Here are 12 point defects in crystals that contain nickel, and for each one we've got the maximum atomic spin moment, change in volume per atom, density of states near the Fermi level and distance to the site's neighbours, computed with PBEsol using VASP 6.6.1.

```
crystal    crystal structure                      defect  max. spin moment of an atom (μB)  change in volume (%)  DOS within 0.4 eV of the Fermi level (states/eV per atom)  mean distance to neighbours (Å)
Fe2CoNiB4                 Pm                    12.5% Cu                               0.5                   0.3                                                        0.5                           2.1659
Ni                       hcp                    4.17% Pt                               0.7                   2.2                                                        1.7                           2.5108
ZnNiSb          half-Heusler  Fe-doped, cell of 24 atoms                               1.5                   0.3                                                        0.4                           2.5418
CoNiPt                  P3m1                    11.1% Pd                               1.8                   1.2                                                        1.2                           2.6298
NiPd                    R-3m                    6.25% Co                               2.0                   0.1                                                        1.4                           2.6102
Fe2CoNi                 Pmmm                      25% Ru                               2.1                   0.0                                                        1.3                           2.4967
BaNiS2                P4/nmm                      25% Fe                               2.1                   0.6                                                        0.5                           2.2787
MnNiP                  P-62m                    11.1% Se                               2.3                   1.7                                                        0.7                           2.3454
Fe3Co4Ni5                 Pm                      20% Au                               2.8                   5.7                                                        0.9                           2.5661
FeNi6Pt               P4/mmm  Pd-doped, cell of 32 atoms                               2.8                  -0.2                                                        1.2                           2.5435
Fe3Co2Ni7               Pmm2                    7.14% Pt                               2.8                   2.1                                                        0.8                           2.5260
MnNiSb          half-Heusler  Ga-doped, cell of 24 atoms                               3.6                  -2.3                                                        0.3                           2.4756
```

If you try to line up density of states near the Fermi level against maximum atomic spin moment here, no pattern really shows up. Of all the crystals listed, Ga-doped MnNiSb comes out with the largest maximum atomic spin moment, 3.6 μB, while Fe2CoNiB4 with 12.5% Cu has the smallest, 0.5 μB.